The table lists the distance to the site's neighbours and density of states near the Fermi level of 12 point defects in crystals that contain tellurium, calculated with PBEsol in VASP 6.6.1.

```
crystal     crystal structure                      defect  mean distance to neighbours (Å)  DOS within 0.4 eV of the Fermi level (states/eV per atom)
CoTe2                    Pnnm  Cd-doped, cell of 24 atoms                             2.83                                                        0.7
PtBiTe                  P2_13                       25% W                             2.53                                                        0.7
AgInTe2                  R-3m  Mg-doped, cell of 28 atoms                             2.96                                                        0.5
GeSb2Te4                 R-3m  Al-doped, cell of 28 atoms                             2.85                                                        0.5
PdTeSe                   P3m1   I-doped, cell of 27 atoms                             2.69                                                        0.5
RuTe2                    Pa-3                    12.5% In                             2.86                                                        0.3
ZnAu2SnTe4              I-42m  In-doped, cell of 32 atoms                             2.81                                                        0.3
HfTeS                       –             12.5% Br, sheet                             2.78                                                        0.3
WTe2                        –             4.17% Br, sheet                             2.74                                                        0.2
Re3MoTe4S4                R3m  Br-doped, cell of 24 atoms                             2.51                                                        0.2
SnPbTe2                  Pmma                    12.5% In                             3.22                                                        0.2
Hg2TeS                    R3m   I-doped, cell of 28 atoms                             3.05                                                        0.1
```

A clear trend of the density of states near the Fermi level with the distance to the site's neighbours is not found for these crystals.